### Calculated density and mean nearest-neighbour distance of crystals that contain lanthanum

The following table contains calculated values of the density and mean nearest-neighbour distance for 11 crystals that contain lanthanum. The calculations were performed in CP2K 2026.2 with PBE+D3. The mean atomic mass is not a calculated result. It follows directly from the chemical formula.

```
crystal   structure  density (g/cm³)  mean atomic mass (u)  mean nearest-neighbour distance (Å)
LaAs      rock salt              6.1                106.92                                3.077
LaP       rock salt              5.2                 84.94                                3.009
LaAs       P6_3/mmc              5.0                106.92                                2.991
LaS       rock salt              5.7                 85.48                                2.924
La2Cu2Ag     P4/mbm              7.3                102.56                                2.820
LaSi           Pnma              5.5                 83.50                                2.818
LaZn2          Imma              6.9                 89.89                                2.775
LaN       rock salt              6.9                 76.46                                2.645
LaAgO2         R-3m              5.9                 69.69                                2.163
LaCuNCl         R3m              4.5                 62.98                                2.054
LaAlO3         Imma              6.5                 42.78                                2.024
```

As a rule, though not without exceptions, the crystals with the larger mean nearest-neighbour distance are also those with the higher mean atomic mass. One exception is LaP, compared with La2Cu2Ag. Although the mean nearest-neighbour distance of LaP is larger (3.009 Å against 2.820 Å), its mean atomic mass (84.94 u) is lower than that of La2Cu2Ag (102.56 u). Substituting one element by its heavier group neighbours increases the mean nearest-neighbour distance step by step (LaN 2.645 Å, LaP 3.009 Å, LaAs (rock salt) 3.077 Å).